Table of point defects in crystals that contain gallium with their maximum shift of a host atom, defect formation energy and outward shift of the neighbours

Here are 14 point defects in crystals that contain gallium with their maximum shift of a host atom, defect formation energy and outward shift of the neighbours. The values come from PBEsol calculations run in the unnamed plane-wave code.

| crystal | crystal structure | defect | max. shift of a host atom (Å) | defect formation energy (eV) | mean outward shift of neighbours (Å) |
|---|---|---|---|---|---|
| Al2GaAs2P | P3m1 | P-on-Ga antisite, cell of 24 atoms | 0.0 | 2.21 | 0.03 |
| LaGa3Pd2 | P6/mmm | Ga-on-Pd antisite, cell of 36 atoms | 0.1 | 1.05 | 0.05 |
| K2Mg3Ga3 | R3m | Mg-on-Ga antisite (next to 4 Ga and 4 K), cell of 32 atoms | 0.1 | -0.05 | 0.03 |
| Lu2AlGaB8 | Amm2 | Ga-on-Lu antisite, cell of 24 atoms | 0.1 | 4.84 | 0.01 |
| ZnAl3GaCdO8 | R3m | Zn-on-Al antisite, cell of 28 atoms | 0.1 | 5.74 | 0.10 |
| Al3GaO6 | Cm | O vacancy (site 2 of 6), cell of 29 atoms | 0.2 | 5.88 | -0.13 |
| AlGa2InSb4 | Pmm2 | Ga-on-Sb antisite (next to 2 Al and 2 Ga), −1.6% biaxial strain in the (001) plane, cell of 32 atoms | 0.2 | 1.36 | -0.17 |
| Al2GaInN4 | P-42m | In-on-Al antisite, cell of 32 atoms | 0.2 | 3.10 | 0.21 |
| Al2Ga4As5N | Pm | As-on-Ga antisite (site 1 of 4), cell of 24 atoms | 0.2 | 1.47 | 0.09 |
| AlGaBi2 | P3m1 | Bi-on-Ga antisite, cell of 36 atoms | 0.3 | 0.88 | 0.31 |
| Ga3In4As7 | R3m | In vacancy (site 3 of 4), cell of 41 atoms | 0.5 | 2.84 | -0.44 |
| AlGaO3 | R-3 | O vacancy, cell of 39 atoms | 0.5 | 5.41 | -0.07 |
| Ga2In2Sb3As | Cm | Ga vacancy (next to 4 Sb), cell of 31 atoms | 0.6 | 2.02 | -0.41 |
| Ga3PO7 | R3m | O vacancy (3-fold site), cell of 32 atoms | 0.7 | 4.61 | 0.03 |

In this set, knowing the outward shift of the neighbours doesn't tell you much about the defect formation energy. Taking the 4 crystals that contain oxygen as one group, their mean defect formation energy is 5.41 eV, while the other crystals average 1.97 eV. Of all the crystals listed, the O vacancy in Al3GaO6 has the highest defect formation energy and the Mg-on-Ga antisite in K2Mg3Ga3 the lowest defect formation energy: 5.88 eV and -0.05 eV, respectively. These are neutral defects, with energies given for atom exchange with the pure elements.